The table below lists the electron affinity and band gap of 17 films that contain oxygen, all calculated with WC in SIESTA 5.4.2. All calculations start from crystal structures relaxed with PBE.

```
crystal           crystal structure    film  electron affinity (eV)  band gap (eV)
ZnSnO3(001)                    C2/m   7.6 Å                   5.910          1.647
CrO2(001)                  P4_2/mnm   5.8 Å                   5.702          0.600
VMnO4(100)                   Pmn2_1   5.7 Å                   5.280          0.423
Ge2N2O(010)                  Cmc2_1  11.7 Å                   4.999          1.599
AlInCdO4(11-20)                 R3m   8.4 Å                   4.777          1.064
AlInCu2O4(010)                 C2/m   6.2 Å                   4.459          0.477
Mg2ZnCdO4(010)                   Cm   8.4 Å                   3.821          1.634
ZrHfO4(100)                    P2_1   5.1 Å                   3.794          3.412
Na2TaNbO6(11-20)                R-3  11.1 Å                   3.552          2.644
In2WO6(001)                P4_2/mnm   9.6 Å                   3.523          1.288
Bi4PClO4(010)                  C2/m   7.8 Å                   3.479          1.002
Al2O3(100)                     C2/m   5.8 Å                   3.001          4.134
LiNbO3(11-20)                   R3c   5.2 Å                   2.820          3.456
NaNbO3(10-11)                   R-3  17.9 Å                   2.572          3.762
LaClO(100)                   P4/nmm   4.1 Å                   2.310          4.690
Sr2TiSnO6(100)                 I4/m   5.7 Å                   2.211          2.987
YAlO3(11-20)                   R-3c   5.3 Å                   2.093          4.096
```

No crystal here goes above the electron affinity of ZnSnO3(001), which is 5.910 eV, or below that of YAlO3(11-20), which is 2.093 eV. As a rule of thumb, the electron affinity tends to be smaller where the band gap is larger. There are exceptions. ZnSnO3(001) goes against this: its band gap is larger than that of AlInCu2O4(010) (1.647 eV against 0.477 eV), yet its electron affinity is larger (5.910 eV against 4.459 eV). The band gap of ZnSnO3(001), 1.647 eV, is very close to that of Mg2ZnCdO4(010), 1.634 eV. Their electron affinity is not: 5.910 eV for ZnSnO3(001) and 3.821 eV for Mg2ZnCdO4(010).